Table 1 lists the mean nearest-neighbour distance, bulk modulus and density of 15 crystals that contain zinc, calculated at the CHGNet 0.3.0 level with the chgnet package. The mean atomic mass is not a calculated quantity but follows directly from the chemical formula.

| crystal | structure | mean nearest-neighbour distance (Å) | bulk modulus (GPa) | density (g/cm³) | mean atomic mass (u) |
|---|---|---|---|---|---|
| Mg3ZnO4 | Pm-3m | 2.138 | 133.34 | 4.29 | 25 |
| ZnF2 | Pbcn | 2.039 | 92.80 | 4.75 | 34 |
| ZnCd3Te4 | P-43m | 2.760 | 33.96 | 5.49 | 114 |
| ZnS | rock salt | 2.557 | 87.52 | 4.84 | 49 |
| ZnSiN2 | P3m1 | 1.797 | 151.89 | 4.67 | 30 |
| ZnCd5O6 | P31m | 2.130 | 88.02 | 6.19 | 60 |
| ZnCu | CsCl type | 2.562 | 96.59 | 8.27 | 64 |
| ZnCdW2O8 | P2 | 1.933 | 110.00 | 7.49 | 56 |
| ZnFeNiO4 | Imma | 1.972 | 97.17 | 5.41 | 35 |
| MgZnTe2O8 | P2 | 1.944 | 106.01 | 5.68 | 39 |
| Zn2CdO3 | Cmc2_1 | 2.041 | 111.22 | 5.85 | 49 |
| ZnO | rock salt | 2.165 | 154.75 | 6.65 | 41 |
| Y2ZnNiO6 | R-3 | 1.973 | 158.92 | 5.96 | 40 |
| CaZn5 | P6/mmm | 2.711 | 61.31 | 5.68 | 61 |
| ZnAg | CsCl type | 2.758 | 83.73 | 8.91 | 87 |

A higher bulk modulus mostly goes together with a lower mean atomic mass. For Zn2CdO3 and ZnF2, the trend does not hold: the bulk modulus is 111.22 GPa for Zn2CdO3 and 92.80 GPa for ZnF2, whereas the mean atomic mass is 49 u and 34 u, respectively, so the mean atomic mass of Zn2CdO3 is higher.